The table below lists the formation energy, lattice parameter c, volume per atom and band gap of 13 crystals of space group Cc that contain nitrogen, all calculated with PBEsol in Quantum ESPRESSO. It is well known that PBEsol usually underestimates band gaps compared with measurement.

| crystal | formation energy (eV/atom) | c (Å) | volume per atom (Å³) | band gap (eV) |
|---|---|---|---|---|
| Si3Ge3N8 | −0.706 | 5.78 | 11.47 | 3.3 |
| Zn3GaBN4 | −0.175 | 5.31 | 12.34 | 0.8 |
| GeCN2O | −0.298 | 4.47 | 9.72 | 4.1 |
| ZnInSiN3 | −0.601 | 5.17 | 11.74 | 1.6 |
| HfSi2N4 | −1.271 | 5.69 | 10.64 | 1.9 |
| TiMoN2 | −1.213 | 5.53 | 9.63 | 0.0 |
| Si2GeN4 | −0.822 | 5.69 | 10.16 | 3.4 |
| WMoN2 | −0.535 | 5.66 | 9.91 | 0.0 |
| RuWN2 | −0.036 | 5.65 | 10.34 | 0.0 |
| Zn3AlGaN4 | −0.359 | 5.64 | 14.15 | 0.9 |
| Ti2N2O | −1.988 | 5.50 | 10.29 | 1.4 |
| TiSiN2O | −1.793 | 5.09 | 14.10 | 2.5 |
| YZnSiN3 | −1.152 | 5.07 | 12.22 | 2.2 |

Knowing the lattice parameter c of a crystal here tells us little about its volume per atom, since the two do not appear to be related in any clear way.